Table of minimum direct gap, mean nearest-neighbour distance and density for crystals that contain germanium

The 13 crystals that contain germanium below are listed with their minimum direct gap, mean nearest-neighbour distance and density, computed by LDA in CP2K. The column of mean atomic mass is obtained directly from the composition.

```
crystal             minimum direct gap (eV)  mean atomic mass (u)  mean nearest-neighbour distance (Å)  density (g/cm³)
GeBi2Sb2Te7 (P3m1)                     0.17                   136                                3.017              7.3
Ge2Bi2Te5 (R3m)                        0.31                   133                                2.952              7.3
YGe2SbTe5 (P3m1)                       0.41                   110                                2.934              6.4
ZrGeTe4 (Cmc2_1)                       0.23                   112                                2.729              6.6
Si3Ge2Sn (Imm2)                        0.32                    58                                2.406              4.3
Si4Ge (I-4m2)                          0.46                    37                                2.343              3.1
Si9Ge (I-4m2)                          0.46                    33                                2.338              2.7
Si7Ge (R3m)                            1.38                    34                                2.336              2.8
GeS2 (I-42d)                           2.62                    46                                2.207              3.5
RbKGe2O3 (R-3m)                        1.10                    45                                2.139              4.1
ZnGeN2 (P2_1/c)                        2.02                    42                                1.866              6.0
SiGeO4 (Cmmm)                          3.42                    27                                1.792              5.5
Ge2SiN4 (Pm)                           3.61                    33                                1.767              4.8
```

Crystals with a larger mean nearest-neighbour distance tend to have a smaller minimum direct gap. A deviation: Ge2Bi2Te5 has mean nearest-neighbour distance 2.952 Å and minimum direct gap 0.31 eV, while ZrGeTe4 has mean nearest-neighbour distance 2.729 Å and minimum direct gap 0.23 eV. Although the mean nearest-neighbour distance of Ge2Bi2Te5 is larger, its minimum direct gap is larger. Extremes of minimum direct gap: maximum 3.61 eV (Ge2SiN4), minimum 0.17 eV (GeBi2Sb2Te7). Averaged over the 4 crystals that contain tellurium, the minimum direct gap is 0.28 eV. The average over the others is 1.71 eV.